Calculations with rev-vdW-DF2, carried out in VASP 6.6.1, yielded the minimum optical phonon frequency and shear modulus of the 6 crystals that contain bismuth shown in the table.

```
crystal          min. optical phonon at Γ (cm⁻¹)  shear modulus (GPa)
Ag2PbBiI (P3m1)                               21                 5.40
Bi2O3 (Fd-3m)                                 34                18.55
BiSbTe3 (R3m)                                 43                21.53
BiSbSe3 (R3m)                                 47                22.86
BiSbS3 (R3m)                                  47                23.02
BiP5 (Cm)                                     82                23.43
```

A general tendency is observed for the minimum optical phonon frequency and the shear modulus to rise together. With 23.43 GPa, the shear modulus of BiP5 is the highest in the table. That of Ag2PbBiI, 5.40 GPa, is the lowest.